**Calculated minimum direct gaps of crystals that contain sulfur**

Using SIESTA with PBE, we calculated the minimum direct gaps of 10 crystals that contain sulfur. The results are tabulated here. All structures had previously been relaxed at the LDA level. The formula alone determines the mean atomic mass listed in the table.

```
crystal   structure  mean atomic mass (u)  minimum direct gap (eV)
Hf4SO7           P1                 71.50                    3.420
NaLi3S2       Fd-3m                 17.99                    3.352
In2CdS4      spinel                 67.18                    1.662
Zr2SN2     P6_3/mmc                 48.50                    1.602
ZnPbS2          R3m                 84.17                    1.546
NaAg3S2       Fd-3m                 68.45                    1.245
Zn5Hg3S8         Pm                 74.07                    1.117
BePbS2          R3m                 70.08                    1.001
Lu2CdS4      spinel                 84.37                    0.912
Sc2CdS4      spinel                 47.22                    0.827
```

No clear relation between minimum direct gap and mean atomic mass is apparent in this table. The largest minimum direct gap in the table belongs to Hf4SO7 (3.420 eV), the smallest to Sc2CdS4 (0.827 eV).